Calculated minimum optical phonon frequency, maximum zone-centre phonon frequency without LO shift and formation energy of crystals of space group Immm

Below are the minimum optical phonon frequency, maximum zone-centre phonon frequency without LO shift and formation energy of 8 crystals of space group Immm. The values are results of LDA calculations carried out with SIESTA 5.4.2.

```
crystal  min. optical phonon at Γ (cm⁻¹)  max. phonon at Γ, no LO shift (cm⁻¹)  formation energy (eV/atom)
Nb3RuO8                             -217                                   775                       -2.70
YSc2N3                               158                                   562                       -2.44
Sc2InN3                              141                                   562                       -1.75
KIn2Cl3                              -49                                   160                       -1.38
NbMo3                                179                                   275                       -0.09
RhP4                                 113                                   297                       -0.02
IrP4                                 119                                   333                        0.05
NiRu2                                184                                   264                        0.06
```

The maximum zone-centre phonon frequency without LO shift and the formation energy tend to change in opposite directions: crystals with a higher maximum zone-centre phonon frequency without LO shift mostly have a lower formation energy. The trend is broken by IrP4 and KIn2Cl3. With 333 cm⁻¹, IrP4 has a higher maximum zone-centre phonon frequency without LO shift than KIn2Cl3 with 160 cm⁻¹, but the formation energy of IrP4 (0.05 eV/atom) is higher than that of KIn2Cl3 (-1.38 eV/atom). The formation energy is highest for NiRu2 (0.06 eV/atom) and lowest for Nb3RuO8 (-2.70 eV/atom). Negative entries in the phonon table represent imaginary frequencies, which show that the structure is not stable in the form given.